### Calculated substitution energy and change in volume per atom for nitrogen-doped crystals

Below you'll find 9 nitrogen-doped crystals with their substitution energy and change in volume per atom. These are calculated values. The method was PBE, run in VASP 6.6.1.

| crystal | crystal structure | defect | substitution energy (eV) | change in volume (%) |
|---|---|---|---|---|
| LiNbMnO4 | P4_322 | N-doped, cell of 28 atoms | 3.5 | -1.035 |
| ZnS | wurtzite | N-doped, cell of 36 atoms | 3.2 | -2.879 |
| Ag2O | P4_2/nnm | N-doped, −1.6% biaxial strain in the (001) plane, cell of 24 atoms | 3.0 | -1.086 |
| InCu3O2 | R-3m | N-doped, cell of 24 atoms | 2.6 | -1.545 |
| Si | diamond | N-doped, cell of 54 atoms | 1.5 | -2.179 |
| SiC | P6_3mc | N-doped, −1% biaxial strain in the (0001) plane, cell of 32 atoms | 0.1 | -0.192 |
| Si3C2 | R-3m | N-doped, cell of 40 atoms | -0.2 | -0.675 |
| Si2SnC3 | Imm2 | N-doped, cell of 30 atoms | -0.6 | -0.630 |
| MoSiC2 | P6_3mc | N-doped, cell of 32 atoms | -1.5 | -0.554 |

The change in volume per atom ranges from -2.879 % for N-doped ZnS to -0.192 % for N-doped SiC. Crystals with a larger change in volume per atom mostly have a lower substitution energy. It is a tendency, not a strict rule.

N-doped LiNbMnO4 is one case that doesn't fit. Its change in volume per atom of -1.035 % is larger than the -2.179 % of N-doped Si. Its substitution energy of 3.5 eV is higher than the 1.5 eV of N-doped Si. Split the table by whether the crystals contain carbon. The 4 that do average -0.513 % in change in volume per atom, the others -1.745 %.

Each defect is neutral. Its energy is for atoms exchanged with the pure elements.